Calculations with optB86b-vdW in VASP 6.6.1 gave the density of states near the Fermi level and work function shown here. The set covers 6 films with (010) faces. Geometry relaxation was done separately, using PBE.

```
crystal         crystal structure                     film  DOS within 0.2 eV of the Fermi level (states/eV per atom)  work function (eV)
Ba3Al2Si2(010)                  –  10 Å, Ba at the surface                                                        0.7                2.94
GeSn(010)                    Fmmm                   10.9 Å                                                        0.5                4.35
Ni2SiGe(010)               P2_1/m                    6.8 Å                                                        0.4                4.78
InSb(010)                    Pmmn                    9.1 Å                                                        0.7                4.64
HfMo(010)                    Cmmm                   12.3 Å                                                        1.0                4.18
PdSe2(010)                   Pa-3                    6.3 Å                                                        0.3                5.28
```

The work function spans from 2.94 eV for Ba3Al2Si2(010) to 5.28 eV for PdSe2(010). A larger work function usually goes with a lower density of states near the Fermi level in this table. The trend fails for InSb(010) against GeSn(010). Work function: 4.64 eV and 4.35 eV. Density of states near the Fermi level: 0.7 states/eV per atom and 0.5 states/eV per atom. The density of states near the Fermi level of InSb(010) is higher despite the larger work function.